This table holds calculated densities of states near the Fermi level for 10 crystals that contain germanium. The method was r2SCAN, run in GPAW. Before these calculations, the structures had been relaxed with PBE. Mean atomic mass depends only on the formula. It is not a result of the calculations.

| crystal | DOS within 0.2 eV of the Fermi level (states/eV per atom) | mean atomic mass (u) |
|---|---|---|
| PtGe (Pnma) | 0.23 | 134 |
| MgGeSbP (R3m) | 0.54 | 62 |
| LaRu2Ge2 (I4/mmm) | 0.43 | 97 |
| Ge9Pb (Imm2) | 0.05 | 86 |
| HfNiSi2Ge2 (F222) | 0.54 | 73 |
| Ga2Ge2Te5 (Cm) | 0.26 | 103 |
| W2MoSi5Ge (Cm) | 0.08 | 75 |
| AuGe2Pb2 (Aea2) | 0.43 | 151 |
| RhGe (Pnma) | 0.48 | 88 |
| Ti3Ir3Si2Ge (P-62m) | 0.59 | 94 |

In density of states near the Fermi level, Ti3Ir3Si2Ge leads the table with 0.59 states/eV per atom. Ge9Pb comes last with 0.05 states/eV per atom. The mean atomic mass and the density of states near the Fermi level are not clearly related here.